Calculations with LDA in SIESTA give the density of states near the Fermi level and work function of the 9 sheets that contain tantalum shown in the table. Before the calculations, each structure was relaxed using PBE+D3(BJ).

| crystal | form | DOS within 0.2 eV of the Fermi level (states/eV per atom) | work function (eV) |
|---|---|---|---|
| TaTe2 | 4 layers | 0.8 | 5.238 |
| TaSe2 | turned 180°, Se over Se | 0.8 | 5.696 |
| TaMoSe4 | 2 layers | 0.6 | 5.779 |
| TaMoS4 | single layer | 0.5 | 6.069 |
| Ta3VSe8 | single layer | 0.5 | 5.212 |
| TaGaTe4 | 2 layers | 0.4 | 5.075 |
| TaSnSe4 | 2 layers | 0.4 | 5.702 |
| ZrTaS4 | 2 layers | 0.4 | 5.417 |
| Ta2PdSe2S4 | 2 layers | 0.2 | 5.708 |

Plotting the density of states near the Fermi level against the work function for these entries gives no recognizable trend. Compare TaTe2 and Ta3VSe8. Their work functions are close (5.238 eV and 5.212 eV), while their densities of states near the Fermi level are not (0.8 states/eV per atom and 0.5 states/eV per atom). Split the table into the 3 crystals that contain sulfur and the rest. The mean work function is 5.731 eV for the first group and 5.450 eV for the second.